### Distance to the site's neighbours and maximum gap near the Fermi level of point defects in crystals that contain magnesium

Calculations with PBE+D3(BJ) in VASP gave the distance to the site's neighbours and maximum gap near the Fermi level of 10 point defects in crystals that contain magnesium, which are listed in the table.

```
crystal     crystal structure                                                               defect  mean distance to neighbours (Å)  max. gap near the Fermi level (eV)
MgAl2SiO6               P-3m1                                           In-doped, cell of 40 atoms                            2.131                                2.84
MgI2                CdI2 type                                           Se-doped, cell of 27 atoms                            2.637                                3.07
MgBr2               CdI2 type                     25% In, −0.5% biaxial strain in the (0001) plane                            2.836                                1.86
MgCd5Te3S3                 Pm                                                               20% Al                            2.584                                0.85
MgZnO2                   Pmma                                           Mn-doped, cell of 32 atoms                            2.101                                0.76
Mg2IBr3                  P3m1                                                              11.1% S                            2.441                                3.11
MgAl2Se2S2               R-3m  P-doped, −2.4% biaxial strain in the (0001) plane, cell of 28 atoms                            2.316                                2.32
MgCl2                    R-3m                     6.25% Se, +2% biaxial strain in the (0001) plane                            2.592                                3.71
MgCdI2Br2                Pmm2                                            S-doped, cell of 24 atoms                            2.479                                2.07
MgZnCl4                  C2/m                                                             16.7% Ga                            2.591                                2.45
```

MgBr2 with 25% In came out with the largest distance to the site's neighbours (2.836 Å), while Mn-doped MgZnO2 had the smallest (2.101 Å). Knowing the maximum gap near the Fermi level of a crystal here gave no clear indication of its distance to the site's neighbours.